For 8 crystals of four elements, the table shows band gaps. These are results of PBEsol calculations run in CP2K. The column of mean atomic mass needs no calculation, only the formula.

```
crystal,structure,band gap (eV),mean atomic mass (u)
Bi4AsBrO4,C2/m,0.00,105.47
ZrTi2PdSi4,Pm,0.00,50.71
LaFe2Ir2As12,C2/m,0.00,90.24
Al4Co2NiIr,P4/mmm,0.00,59.59
Sr2HfSnS6,P-3m1,0.50,66.48
Zr2Hf2TiO10,R-3m,2.08,49.82
Sr4TiSnO8,C2/m,3.23,46.07
NaLaZr2O6,Imm2,3.70,44.03
```

A larger band gap tends to go with a lower mean atomic mass, though not in every case. One exception: Sr2HfSnS6 has a larger band gap than ZrTi2PdSi4, 0.50 eV against 0.00 eV, but a higher mean atomic mass, 66.48 u against 50.71 u. The 4 crystals that contain oxygen have a mean band gap of 2.25 eV. The others average 0.12 eV.